Crystals of four elements, with calculated volume per atom, density and band gap

For 11 crystals of four elements we calculated the volume per atom, density and band gap with r2SCAN, using VASP, and collected the results in the table below.

| crystal | structure | volume per atom (Å³) | density (g/cm³) | band gap (eV) |
|---|---|---|---|---|
| SrAl2InAs | P3m1 | 25.759 | 4.3 | 0.000 |
| Al3In2As4P | Imm2 | 24.412 | 4.4 | 1.566 |
| Ti2WSi3Ge3 | C2 | 14.576 | 7.4 | 0.000 |
| ZrTiV2Si8 | C222 | 13.908 | 4.6 | 0.000 |
| Ba2GePbO6 | P4/mmm | 13.897 | 7.8 | 0.000 |
| LaSc2AlN4 | I-4m2 | 12.825 | 5.0 | 0.178 |
| Zr7HfC2N6 | Pm | 12.263 | 7.8 | 0.000 |
| Al2FeCo4Mo | R-3m | 11.995 | 7.6 | 0.000 |
| LiMgCo12P8 | P-6m2 | 11.016 | 6.8 | 0.000 |
| VMnAlB2 | C2/m | 9.449 | 5.4 | 0.000 |
| NaLiSiH6 | F-43m | 9.430 | 1.3 | 2.231 |

The volume per atom ranges from 9.430 Å³ for NaLiSiH6 to 25.759 Å³ for SrAl2InAs. Knowing the volume per atom of a crystal in this table tells you little about its density. Mean atomic mass divided by volume per atom gives the density. In the units used here, u and Å³, a factor of 1.6605 turns this into g/cm³. With volumes per atom of 9.449 Å³ and 9.430 Å³, VMnAlB2 and NaLiSiH6 are nearly alike in this respect. Their densities, however, are 5.4 g/cm³ and 1.3 g/cm³.